### Calculated ionisation energy and band gap for films with (100) faces

For 6 films with (100) faces, the ionisation energy and band gap were calculated at the HSE06@PBE level using GPAW 26.7.0. The results are collected in the following table. These calculations start from structures relaxed with PBE.

| crystal | crystal structure | film | ionisation energy (eV) | band gap (eV) |
|---|---|---|---|---|
| SiO2(100) | rutile | 19.0 Å | 9.8 | 6.39 |
| SnSiO4(100) | P2_1 | 9.3 Å | 9.5 | 4.25 |
| Al2O3(100) | C2/m | 5.8 Å | 8.4 | 5.98 |
| ZrHfO4(100) | Pmmn | 7.2 Å | 7.2 | 5.48 |
| Ga2InAsP2(100) | – | 8 Å, As at the surface | 5.5 | 1.93 |
| Si3Ge(100) | P2/m | 6.4 Å, H-capped | 5.2 | 1.99 |

The band gap and the ionisation energy tend to rise together: where the band gap is larger, the ionisation energy is usually higher too. The trend does not hold for every pair. Al2O3(100) has the larger band gap (5.98 eV against 4.25 eV), yet its ionisation energy is lower than that of SnSiO4(100) (8.4 eV against 9.5 eV). The largest band gap in the table belongs to SiO2(100), with 6.39 eV. The smallest belongs to Ga2InAsP2(100), with 1.93 eV.